Calculated values (HSE06, VASP 6.6.1) of the band gaps for 16 crystals of three elements follow. The geometries come from a prior relaxation with LDA. No calculation lies behind the mean atomic mass. The formula fixes it.

```
crystal,mean atomic mass (u),band gap (eV)
ScAlO3 (R3c),24.0,6.81
Al2PN (P-4m2),24.7,0.00
Na2SeO (P6_3mc),35.2,0.98
ScGaN2 (P3m1),35.7,3.62
ScInO3 (R3c),41.6,4.62
InAlN2 (I-42d),42.5,2.72
Ga4PN3 (P-43m),44.0,0.72
TaVO5 (Pm),44.6,1.94
K2SnCl6 (Fm-3m),45.5,3.63
ScTaO4 (P-4m2),48.3,4.08
AlIn3N4 (Cm),53.4,1.55
Y3InN4 (Pm-3m),54.7,0.49
Hf3TiO8 (Pmmm),59.3,3.87
Hf3TiO8 (Immm),59.3,4.30
LaTaO4 (P-4m2),64.0,3.49
InAlSb2 (Ima2),96.3,1.46
```

Here mean atomic mass and band gap vary without a clear connection.